**Minimum direct gaps of crystals of four elements**

We ran PW91 calculations in VASP for 15 crystals of four elements, and the table gives their minimum direct gaps. Before these calculations, the structures were relaxed with PBE. The column for mean atomic mass is taken from the formula, not from the calculations.

```
crystal     structure  minimum direct gap (eV)  mean atomic mass (u)
SnPb2SeS2        P3m1                     0.18                   113
CaCdCo4O8       F-43m                     0.71                    37
Tl12Br8NF        P4/m                     1.04                   142
Mg2ZnSi3N6         Cm                     1.18                    24
CsScSO           Pmm2                     1.37                    56
Cu4SiCO6           C2                     1.51                    33
Ca2TiSnO6      P4/mmm                     2.43                    34
LaTi2TaO8       I-4m2                     2.61                    45
RbTl5BrCl5       Pmmm                     2.61                   114
Si2SnCO8           C2                     2.96                    26
Ba2LaNbO6        C2/m                     3.18                    60
Cs4HI2F          Cmmm                     3.21                   101
Cs4HBr2F         Cmmm                     3.46                    89
TiSi2CO8           C2                     3.99                    20
ZrHfSi2O8          Pm                     4.29                    38
```

No crystal here exceeds the minimum direct gap of ZrHfSi2O8, which is 4.29 eV, and none falls below that of SnPb2SeS2, which is 0.18 eV. Knowing the mean atomic mass of a crystal in this table tells little about its minimum direct gap. For SnPb2SeS2 and RbTl5BrCl5 the mean atomic mass is almost the same, 113 u and 114 u, but the minimum direct gaps differ clearly, at 0.18 eV and 2.61 eV.